Computed band gaps across crystals of space group P-6m2 that contain tellurium

For 6 crystals of space group P-6m2 that contain tellurium, the band gaps were calculated with PBEsol using Quantum ESPRESSO, and the results are collected in the following table. Prior to the calculations reported here, each structure was relaxed with PBE. The mean atomic mass follows from the chemical formula alone and is not a result of the calculations.

| crystal | mean atomic mass (u) | band gap (eV) |
|---|---|---|
| Y2Te2S | 93.01 | 0.70 |
| Y2Te2Se | 102.40 | 0.57 |
| Mn2CdTe3 | 100.85 | 0.00 |
| La2ZnP2Te | 88.79 | 1.13 |
| HgSbTe2 | 144.39 | 0.00 |
| Y2Te2O | 89.80 | 0.50 |

- Replacing one element by the next one down its group, as in Y2Te2O 0.50 eV, Y2Te2S 0.70 eV, Y2Te2Se 0.57 eV, does not shift the band gap in one direction all the way.
- A tendency can be seen for the band gap to be smaller in crystals whose mean atomic mass is higher.
- An exception to the tendency is found in Y2Te2S and Y2Te2O, where the mean atomic mass is higher for Y2Te2S (93.01 u versus 89.80 u) while the band gap of Y2Te2S is larger (0.70 eV versus 0.50 eV).
- For Y2Te2Se, the mean atomic mass is 102.40 u and the band gap is 0.57 eV. For Mn2CdTe3, the mean atomic mass is nearly the same at 100.85 u, while the band gap is clearly different at 0.00 eV.